The table below gives calculated electron affinity, ionisation energy, net spin moment per atom and band gap for 6 sheets that contain chromium, obtained with HSE06 as implemented in VASP. Before these calculations, all geometries had been optimised using rev-vdW-DF2.

```
crystal          form  electron affinity (eV)  ionisation energy (eV)  net moment per atom (μB)  band gap (eV)
CrBr3        2 layers                   4.507                   7.462                      0.75          2.955
CrPSe4       2 layers                   4.930                   5.931                      0.50          1.001
CrPS4    single layer                   4.425                   6.621                      0.50          2.196
CrClO    single layer                   4.227                   7.611                      1.00          3.384
CrCl3        2 layers                   4.485                   8.386                      0.75          3.901
CrSBr    single layer                   5.074                   7.013                      1.00          1.939
```

The largest band gap in the table belongs to CrCl3 (3.901 eV), and the smallest to CrPSe4 (1.001 eV). Sorting the table by ionisation energy shows that the band gap is mostly larger where the ionisation energy is higher, though not in every case. One counter-example is CrSBr, whose ionisation energy of 7.013 eV is higher than the 6.621 eV of CrPS4. Even so, its band gap is smaller, at 1.939 eV compared with 2.196 eV.